Calculated minimum optical phonon frequency and volume per atom of crystals of space group Cmmm that contain selenium

For 13 crystals of space group Cmmm that contain selenium, the minimum optical phonon frequency and volume per atom were calculated with MACE-MPA-0 using MACE and are given below. Mean atomic masses follow from the composition and are not outputs of the calculations.

\begin{tabular}{lrrr}
\hline
crystal & mean atomic mass (u) & min. optical phonon at Γ (cm⁻¹) & volume per atom (Å³) \\
\hline
W2SeO9 & 49 & -264 & 14.73 \\
TiNbSe4 & 76 & 24 & 23.64 \\
NbVSe4 & 77 & 22 & 22.62 \\
SiSnSe4 & 77 & -59 & 24.97 \\
HfTi3Se8 & 79 & -54 & 21.16 \\
GeSnSe4 & 85 & -58 & 26.33 \\
TaSeO & 92 & 35 & 16.82 \\
TaAsSe4 & 95 & -74 & 25.14 \\
HfSn3Se8 & 97 & -58 & 26.80 \\
NbBiSe4 & 103 & -77 & 28.67 \\
TaSbSe4 & 103 & -74 & 27.38 \\
Ta2Se5 & 108 & -28 & 28.15 \\
TaBiSe4 & 118 & -60 & 28.43 \\
\hline
\end{tabular}

With 28.67 Å³, NbBiSe4 shows the largest volume per atom. W2SeO9 shows the smallest, with 14.73 Å³. A higher mean atomic mass mostly goes with a larger volume per atom. Compared with SiSnSe4, TaSeO has a higher mean atomic mass, 92 u against 77 u, and nevertheless a smaller volume per atom, 16.82 Å³ against 24.97 Å³. Any negative phonon frequency in the table corresponds to an imaginary mode and marks the structure as unstable in this form.